Calculated maximum gap near the Fermi level and distance to the site's neighbours for point defects in crystals that contain chlorine

Let's start with the table. It holds the maximum gap near the Fermi level and distance to the site's neighbours of 6 point defects in crystals that contain chlorine, all computed with PBE+D3(BJ) in Quantum ESPRESSO.

| crystal | crystal structure | defect | max. gap near the Fermi level (eV) | mean distance to neighbours (Å) |
|---|---|---|---|---|
| Ca2H2BrCl | P4mm | S-doped, cell of 24 atoms | 2.74 | 2.8313 |
| BiSCl | Pnma | 25% P | 1.19 | 2.6853 |
| Cd2Hg2I5Cl3 | Pmm2 | Al-doped, cell of 24 atoms | 0.87 | 2.5560 |
| SiPCl | Cc | Se-doped, cell of 30 atoms | 0.45 | 2.2768 |
| BiTeCl | P6_3mc | 25% Sb, +4.5% biaxial strain in the (0001) plane | 0.45 | 2.9720 |
| CuBiSCl2 | Cmcm | I-doped, cell of 30 atoms | 0.45 | 2.7889 |

The distance to the site's neighbours and the maximum gap near the Fermi level seem unrelated for these crystals, at least in any way the table makes clear.